## Defect formation energy and maximum shift of a host atom across a set of point defects in crystals that contain aluminium

The following table summarises calculated defect formation energy and maximum shift of a host atom for 9 point defects in crystals that contain aluminium, obtained with MACE-MPA-0 in MACE.

```
crystal      crystal structure                                             defect  defect formation energy (eV)  max. shift of a host atom (Å)
Al4AsP3                     Pm          P vacancy (site 1 of 3), cell of 31 atoms                         3.712                          0.247
Zr2Al4C5                  R-3m                Al-on-Zr antisite, cell of 44 atoms                         3.430                          0.048
AlInAsP                    R3m                 In-on-P antisite, cell of 28 atoms                         2.402                          0.276
Al4As3P                   Amm2                  Al interstitial, cell of 65 atoms                         1.640                          0.199
Al3Ga3SbAs5                 Cm  Sb-on-Al antisite (site 2 of 3), cell of 24 atoms                         1.604                          0.265
Al2GaSb2As                  Cm                  Al interstitial, cell of 25 atoms                         1.441                          2.543
Al2SbAs                   P3m1  As-on-Al antisite (site 6 of 6), cell of 48 atoms                         1.168                          0.104
AlGa4Sb5                   R3m                   H interstitial, cell of 31 atoms                         0.878                          0.461
Al3SbAs2                  Imm2                Sb-on-As antisite, cell of 30 atoms                         0.772                          0.164
```

Neither a rising nor a falling tendency of the maximum shift of a host atom with the defect formation energy can be made out in these data. Averaged over the 3 crystals that contain gallium, the maximum shift of a host atom is 1.090 Å, compared with 0.173 Å for the others. Here the defects carry no charge, and each energy refers to exchange of atoms with the pure elements.